The following table gathers calculated band gaps for 13 crystals that contain aluminium. The calculations were performed in VASP at the G0W0@PBE level. All structures had been relaxed beforehand at the PBE level. Unlike the other columns, the mean atomic mass is fixed by the formula alone and was not calculated.

```
crystal,structure,mean atomic mass (u),band gap (eV)
Al3GaAs2P2,Pmm2,45.31,1.89
Ba2NbAlO6,Fm-3m,49.05,4.43
AlCl3,R-3c,33.33,5.40
AlGa2InP4,Pm,50.64,1.84
YAlIn2N4,P3m1,50.19,1.21
AlIn3N4,Cmmm,53.43,0.82
YAl2BN4,P3m1,26.21,2.79
Al3AsP2,Imm2,36.30,2.15
Al2InN3,Immm,35.13,3.39
ZrAlAg2BO6,R3m,40.07,1.98
AlB2N3,Cmc2_1,15.10,5.67
AlInO3,P6_3/mmc,37.96,3.77
ScAlCu2O4,P2/m,32.88,3.04
```

Taken as a whole, the table shows the band gap decreasing as the mean atomic mass increases, albeit not in every case. Compare Ba2NbAlO6 with YAl2BN4: the mean atomic mass is higher for Ba2NbAlO6 (49.05 u, against 26.21 u), whereas the band gap is larger (4.43 eV, against 2.79 eV). The calculations leave open whether every crystal considered here can be produced, and certain of them are known only as hypothetical structures.